Here are 8 point defects in crystals that contain oxygen with their distance to the site's neighbours and change in volume per atom, calculated with PBEsol+U using Quantum ESPRESSO 7.5.

| crystal | crystal structure | defect | mean distance to neighbours (Å) | change in volume (%) |
|---|---|---|---|---|
| CaZn3O4 | R3m | 25% F | 2.16 | 6.9 |
| BaZn2O3 | Immm | 25% In | 2.19 | 6.7 |
| MgZnO2 | P-6m2 | 25% N | 2.06 | 2.1 |
| Ba2ZrTiO6 | Fm-3m | 16.7% N | 2.11 | 1.9 |
| MgZn2CdO4 | Pm | 25% N | 2.05 | 0.5 |
| ZnO | rock salt | 25% N | 2.14 | 0.0 |
| HfO2 | P4_2/nmc | 25% V | 1.83 | -1.5 |
| CdO | rock salt | 25% Cr | 2.32 | -4.0 |

For these crystals, the change in volume per atom does not follow the distance to the site's neighbours in any obvious way.